The following table gathers 20 point defects in crystals that contain nitrogen, together with their change in volume per atom and distance to the site's neighbours as calculated at the PET-OMAD-S level in UPET 0.3.1.

| crystal | crystal structure | defect | change in volume (%) | mean distance to neighbours (Å) |
|---|---|---|---|---|
| TaNb4N5 | P-6m2 | 25% Bi | 10.336 | 2.68 |
| TaWMoN3 | P3m1 | Cl-doped, cell of 24 atoms | 4.787 | 2.40 |
| HfWN2 | P-6m2 | O-doped, cell of 36 atoms | 0.597 | 2.34 |
| GaAl3N4 | Cm | 8.33% Pb, +2.4% biaxial strain in the (001) plane | 2.029 | 2.15 |
| MoN | P6_3/mmc | H-doped, cell of 32 atoms | -0.359 | 2.13 |
| TiN | rock salt | 12.5% Sc | 1.868 | 2.15 |
| GaAlN2 | P3m1 | B-doped, cell of 36 atoms | -3.260 | 1.65 |
| GaInN2 | R3m | 14.3% Cd | 0.156 | 2.19 |
| Al2Ga4P5N | C2 | Pb-doped, cell of 36 atoms | 2.150 | 2.36 |
| Hf3Ti2N5 | Immm | 10% C | 0.698 | 2.15 |
| YSc2Al2N5 | R3m | 20% C | 2.363 | 2.35 |
| Ti2AlN | P6_3/mmc | In-doped, cell of 32 atoms | 1.113 | 2.92 |
| Zr4CN3 | Pm-3m | 25% Pb | 7.835 | 2.35 |
| ZrMoN2 | P-6m2 | C-doped, cell of 36 atoms | 0.148 | 2.25 |
| AlGaInN3 | Cm | 8.33% S, +1.5% biaxial strain in the (11-20) plane | 2.714 | 2.39 |
| HfWN | P31m | 11.1% C | 0.371 | 2.17 |
| Sc2Al2InN5 | R3m | Ge-doped, cell of 40 atoms | -1.209 | 2.13 |
| WN | WC type | O-doped, cell of 36 atoms | 0.741 | 2.30 |
| In4SbAs2N | Pmm2 | 25% C | -6.681 | 2.19 |
| Zr3Hf2N5 | R-3m | As-doped, cell of 30 atoms | 4.601 | 2.53 |

Of all the crystals here, TaNb4N5 with 25% Bi has the largest change in volume per atom (10.336 %), while In4SbAs2N with 25% C has the smallest (-6.681 %). On the whole, the distance to the site's neighbours rises along with the change in volume per atom: where the change in volume per atom is larger, the distance to the site's neighbours is usually larger too. You can see an exception in Zr4CN3 with 25% Pb and In-doped Ti2AlN: Zr4CN3 with 25% Pb has the larger change in volume per atom of the two, 7.835 % compared with 1.113 %, and still its distance to the site's neighbours (2.35 Å) is smaller than that of In-doped Ti2AlN (2.92 Å). For the 4 crystals in the table that contain indium, the change in volume per atom averages -1.255 %. The other crystals have a mean change in volume per atom of 2.251 %.